Crystals of space group R3m, with calculated volume per atom and density

For 6 crystals of space group R3m we calculated the volume per atom and density with PBE+D4, using VASP, and collected the results in the table below. The column with the mean atomic mass was not calculated. It is simply worked out from the chemical formula.

| crystal | volume per atom (Å³) | density (g/cm³) | mean atomic mass (u) |
|---|---|---|---|
| WS2 | 17.5 | 7.9 | 83 |
| SrCl2 | 31.4 | 2.8 | 53 |
| WF | 14.4 | 11.7 | 101 |
| MoS2 | 17.4 | 5.1 | 53 |
| CsMgBiO3 | 23.0 | 5.0 | 69 |
| InSe | 29.3 | 5.5 | 97 |

- SrCl2 has the largest volume per atom in the table, at 31.4 Å³. The smallest volume per atom belongs to WF, at 14.4 Å³.
- Across the table, a higher density tends to go with a smaller volume per atom.
- Compare WS2 with MoS2. Although WS2 has the higher density (7.9 g/cm³, against 5.1 g/cm³), its volume per atom of 17.5 Å³ is larger than the 17.4 Å³ of MoS2.
- The higher density of WS2 comes from its heavier atoms. Their mean mass is 83 u, while for MoS2 it is 53 u, and this outweighs the larger volume per atom of WS2.